## Results for crystals of space group R-3m that contain bismuth: minimum optical phonon frequency, density of states near the Fermi level, volume per atom and maximum zone-centre phonon frequency without LO shift

The following table gives 6 crystals of space group R-3m that contain bismuth together with their minimum optical phonon frequency, density of states near the Fermi level, volume per atom and maximum zone-centre phonon frequency without LO shift, as obtained from PBEsol calculations run in VASP.

```
crystal,min. optical phonon at Γ (cm⁻¹),DOS within 0.2 eV of the Fermi level (states/eV per atom),volume per atom (Å³),"max. phonon at Γ, no LO shift (cm⁻¹)"
Bi,65.9,0.1,34.4,97.58
ThBi,50.6,1.1,30.0,135.68
Bi2TeSe,63.0,0.5,29.4,128.86
AgBiTe2,61.7,0.2,28.1,117.08
Bi4S3,26.1,0.2,27.4,235.40
Mg6BiAs3,-56.1,0.1,24.9,329.57
```

A larger volume per atom and a higher minimum optical phonon frequency tend to go together in these crystals, even if not every crystal fits the pattern. Not every pair follows this pattern. Compare ThBi and Bi2TeSe: ThBi has the larger volume per atom, 30.0 Å³ to 29.4 Å³, and still its minimum optical phonon frequency, 50.6 cm⁻¹, is lower than the 63.0 cm⁻¹ of Bi2TeSe. Bi stands out with the largest volume per atom in the table (34.4 Å³), while the smallest volume per atom belongs to Mg6BiAs3 (24.9 Å³).

For newcomers to phonon tables: an imaginary frequency is listed as a negative number. If one appears, the structure cannot be stable in the form that was calculated.